We calculated the minimum direct gaps of 6 crystals of space group I-42d that contain phosphorus with PBE0@PBE, running GPAW 26.7.0, and the values are set out in the table below. The calculations started from structures that had already been relaxed with PBEsol. The column with the mean atomic mass did not come from the calculations but from the formulas.

| crystal | minimum direct gap (eV) | mean atomic mass (u) |
|---|---|---|
| NaPN2 | 7.0 | 20.49 |
| LiPN2 | 6.7 | 16.48 |
| ZnGeP2 | 2.7 | 49.99 |
| ZnSiP2 | 2.6 | 38.85 |
| MgSiP2 | 2.6 | 28.58 |
| ZnSnP2 | 2.3 | 61.51 |

Of all the crystals listed, NaPN2 had the largest minimum direct gap and ZnSnP2 the smallest. The minimum direct gap and the mean atomic mass largely ran against each other: a larger minimum direct gap usually came with a lower mean atomic mass. One exception was ZnGeP2: its minimum direct gap was larger than that of MgSiP2 (2.7 eV against 2.6 eV), yet its mean atomic mass, 49.99 u, was higher than the 28.58 u of MgSiP2. The series ZnSiP2 2.6 eV, ZnGeP2 2.7 eV, ZnSnP2 2.3 eV, in which one element moved down its group, showed no steady trend in the minimum direct gap.